We ran PBE0@PBE calculations in GPAW 26.7.0 for 6 crystals of space group R3. The table shows the resulting minimum direct gaps. Before these calculations, all structures had been relaxed with PBEsol. Note on the mass column: these values come from the formulas, not from the calculations.

\begin{tabular}{lrr}
\hline
crystal & minimum direct gap (eV) & mean atomic mass (u) \\
\hline
Li7TaO6 & 7.4 & 23.3 \\
KLiTaNbO6 & 5.2 & 41.6 \\
AlIn3O6 & 4.1 & 46.7 \\
KLiTaNbS6 & 2.1 & 51.2 \\
KLiTa2S6 & 2.1 & 60.0 \\
KLiTaNbSe6 & 1.8 & 79.4 \\
\hline
\end{tabular}

On the whole, the mean atomic mass is lower in crystals whose minimum direct gap is larger. One element moves down its group in KLiTaNbO6 5.2 eV, KLiTaNbS6 2.1 eV, KLiTaNbSe6 1.8 eV. Each step lowers the minimum direct gap. Li7TaO6 has the largest minimum direct gap here (7.4 eV). KLiTaNbSe6 has the smallest (1.8 eV). Averaged over the 3 crystals that contain oxygen, the minimum direct gap is 5.6 eV. For the rest it is 2.0 eV.